### Elemental crystals, calculated density and volume per atom

Calculated density and volume per atom for 11 elemental crystals. Method r2SCAN, program unnamed.

\begin{tabular}{lrr}
\hline
crystal & density (g/cm³) & volume per atom (Å³) \\
\hline
Cu (fcc) & 9.2 & 11.4 \\
Pt (hcp) & 21.0 & 15.4 \\
W (fcc) & 18.9 & 16.2 \\
Au (I4\_1/amd) & 17.1 & 19.1 \\
Hf (P6\_3/mmc) & 13.2 & 22.5 \\
Zr (hcp) & 6.5 & 23.5 \\
Tl (Pm-3n) & 11.2 & 30.4 \\
Bi (fcc) & 11.1 & 31.4 \\
Bi (Pm-3n) & 10.8 & 32.0 \\
Br (diamond) & 3.1 & 42.2 \\
Ca (hcp) & 1.5 & 43.4 \\
\hline
\end{tabular}

Where the volume per atom is larger, the density is mostly lower. Hf and Cu go against the trend. Volume per atom: 22.5 Å³ and 11.4 Å³. Density: 13.2 g/cm³ and 9.2 g/cm³, so the density of Hf is higher. Although Hf has more volume per atom than Cu, it is denser, because its atoms are heavier on average (178 u against 64 u). Of all entries, Ca has the largest volume per atom and Cu the smallest (43.4 Å³ and 11.4 Å³).